**Computed density, formation energy and mean nearest-neighbour distance for a set of crystals of four elements**

Calculated values of the density, formation energy and mean nearest-neighbour distance are presented for 14 crystals of four elements. The calculations were carried out with VASP 6.6.1 at the rev-vdW-DF2 level.

```
crystal      structure  density (g/cm³)  formation energy (eV/atom)  mean nearest-neighbour distance (Å)
Ta2W4C3N3           Cm             15.4                       -0.60                                2.191
Re4Te5SeS2        P3m1              9.6                        0.06                                2.586
ReWTe2Se2         P3m1              9.6                       -0.09                                2.603
TiTaNbC3         P-3m1              9.1                       -0.76                                2.203
WMoTe2Se2         P3m1              8.4                       -0.36                                2.613
Nb2W2Te7Se          Pm              8.3                       -0.31                                2.728
ReMoSe3S          P3m1              7.9                       -0.47                                2.498
Pt2SnSe3S3        P3m1              7.4                       -0.39                                2.533
GeBi2Sb2Te7      P-3m1              6.9                       -0.16                                3.060
VReSe2S2         P-6m2              6.7                       -0.56                                2.441
TaCrSe2S2         P3m1              6.6                       -0.78                                2.436
CdGeSb2Te5        P3m1              6.5                       -0.16                                3.016
TiSn2Se4S2       P-3m1              5.1                       -0.65                                2.637
CrGaS2I2          Pmm2              4.6                       -0.70                                2.526
```

The mean nearest-neighbour distance is largest for GeBi2Sb2Te7, at 3.060 Å, and smallest for Ta2W4C3N3, at 2.191 Å. In broad terms, the mean nearest-neighbour distance tends to be larger where the formation energy is higher. One exception is Re4Te5SeS2 relative to Nb2W2Te7Se. The formation energy is 0.06 eV/atom for Re4Te5SeS2 and -0.31 eV/atom for Nb2W2Te7Se, but the mean nearest-neighbour distance of Re4Te5SeS2, 2.586 Å, is smaller than the 2.728 Å of Nb2W2Te7Se. The tendency is broken too by Pt2SnSe3S3 relative to TiSn2Se4S2: despite the higher formation energy of Pt2SnSe3S3 (-0.39 eV/atom, against -0.65 eV/atom for TiSn2Se4S2), the mean nearest-neighbour distance of Pt2SnSe3S3 (2.533 Å) is smaller than that of TiSn2Se4S2 (2.637 Å).